### Maximum shift of a host atom and outward shift of the neighbours for a set of zinc vacancies in crystals that contain oxygen

This table lists the maximum shift of a host atom and outward shift of the neighbours of 10 zinc vacancies in crystals that contain oxygen. All values were calculated with PBE in VASP.

```
crystal     crystal structure                                                               defect  max. shift of a host atom (Å)  mean outward shift of neighbours (Å)
MgZn2O3                  P3m1                           Zn vacancy (site 2 of 4), cell of 35 atoms                           0.32                                  0.30
MgZn5O6                    R3                           Zn vacancy (site 2 of 3), cell of 23 atoms                           0.36                                  0.27
Mg3Zn4O7                  R3m                           Zn vacancy (site 2 of 4), cell of 41 atoms                           0.26                                  0.25
Mg3Zn2CdO6                 Cm                           Zn vacancy (site 1 of 2), cell of 35 atoms                           0.33                                  0.23
ZnCdO2                   P3m1                           Zn vacancy (site 2 of 2), cell of 31 atoms                           0.24                                  0.23
MgZn4O5                    Cm                           Zn vacancy (site 3 of 4), cell of 29 atoms                           0.25                                  0.23
MgZn3O4                 P-43m                                         Zn vacancy, cell of 31 atoms                           0.23                                  0.22
MgZnO2                 P4/mmm  Zn vacancy, +3% biaxial strain in the (001) plane, cell of 31 atoms                           0.18                                  0.16
Mg3Zn2O5                 R-3m                                         Zn vacancy, cell of 39 atoms                           0.10                                  0.09
ZnBeO2                   P3m1                                         Zn vacancy, cell of 35 atoms                           0.13                                  0.01
```

As a rule, the maximum shift of a host atom is larger where the outward shift of the neighbours is larger. This is a tendency, not a strict law. The Zn vacancy in Mg3Zn4O7 and the Zn vacancy in Mg3Zn2CdO6 go against this tendency. The Zn vacancy in Mg3Zn4O7 has the larger outward shift of the neighbours of the two (0.25 Å against 0.23 Å), yet its maximum shift of a host atom (0.26 Å) is smaller than that of the Zn vacancy in Mg3Zn2CdO6 (0.33 Å). The largest maximum shift of a host atom here is that of the Zn vacancy in MgZn5O6, 0.36 Å, and the smallest is that of the Zn vacancy in Mg3Zn2O5, 0.10 Å.